The table below lists the Fermi velocity, volume per atom and formation energy of 6 crystals that contain platinum, all calculated with LDA in SIESTA 5.4.2.

```json
[
  {"crystal": "Pt2Mo", "structure": "Immm", "mean Fermi velocity (×10⁵ m/s)": 5.42, "volume per atom (Å³)": 14.623, "formation energy (eV/atom)": -0.42},
  {"crystal": "MgPtSb", "structure": "half-Heusler", "mean Fermi velocity (×10⁵ m/s)": 8.09, "volume per atom (Å³)": 20.518, "formation energy (eV/atom)": -0.64},
  {"crystal": "InNiPt2", "structure": "C2/m", "mean Fermi velocity (×10⁵ m/s)": 4.09, "volume per atom (Å³)": 14.687, "formation energy (eV/atom)": -0.19},
  {"crystal": "PtW", "structure": "P4/mmm", "mean Fermi velocity (×10⁵ m/s)": 4.88, "volume per atom (Å³)": 14.808, "formation energy (eV/atom)": -0.22},
  {"crystal": "TaPt", "structure": "P4/mmm", "mean Fermi velocity (×10⁵ m/s)": 6.47, "volume per atom (Å³)": 15.509, "formation energy (eV/atom)": -0.69},
  {"crystal": "PtRu3", "structure": "P-6m2", "mean Fermi velocity (×10⁵ m/s)": 5.08, "volume per atom (Å³)": 13.568, "formation energy (eV/atom)": 0.00}
]
```

The volume per atom is largest for MgPtSb, at 20.518 Å³, and smallest for PtRu3, at 13.568 Å³. On the whole, the formation energy falls as the volume per atom rises: where the volume per atom is larger, the formation energy is usually lower. Not every pair follows the trend. Compare MgPtSb and TaPt: the volume per atom is 20.518 Å³ for MgPtSb and 15.509 Å³ for TaPt, while the formation energy is −0.64 eV/atom and −0.69 eV/atom, so here the formation energy is higher for the crystal whose volume per atom is larger.